# Density and band gap of crystals of space group P-43m that contain arsenic

Below are 13 crystals of space group P-43m that contain arsenic with their density and band gap, all computed with PBE using VASP.

| crystal | density (g/cm³) | band gap (eV) |
|---|---|---|
| Ga3InAs4 | 5.139 | 0.0 |
| GaIn3As4 | 5.273 | 0.0 |
| In4Sb3As | 5.374 | 0.0 |
| In4SbAs3 | 5.345 | 0.0 |
| Ga4SbAs3 | 5.123 | 0.0 |
| GaB3As4 | 5.149 | 0.5 |
| Ga4As3P | 4.817 | 0.5 |
| Ga3BAs4 | 5.139 | 0.5 |
| Al3BAs4 | 3.876 | 0.5 |
| Ga3AlAs4 | 4.685 | 0.6 |
| Ti3As4 | 4.170 | 0.7 |
| GaAl3As4 | 3.966 | 1.0 |
| Ga4AsP3 | 4.315 | 1.2 |

In4Sb3As has the highest density in the table (5.374 g/cm³), and Al3BAs4 has the lowest density (3.876 g/cm³). Sorting by band gap roughly reverses the order by density, with lower densities mostly among crystals of larger band gap.

An exception: GaB3As4 has a larger band gap than Ga4SbAs3 (0.5 eV against 0.0 eV), yet its density is higher (5.149 g/cm³ against 5.123 g/cm³). Crystals that contain aluminium (3 in the table) average 4.176 g/cm³ in density, while the others average 4.984 g/cm³.

With PBE, calculated band gaps usually come out smaller than in experiment.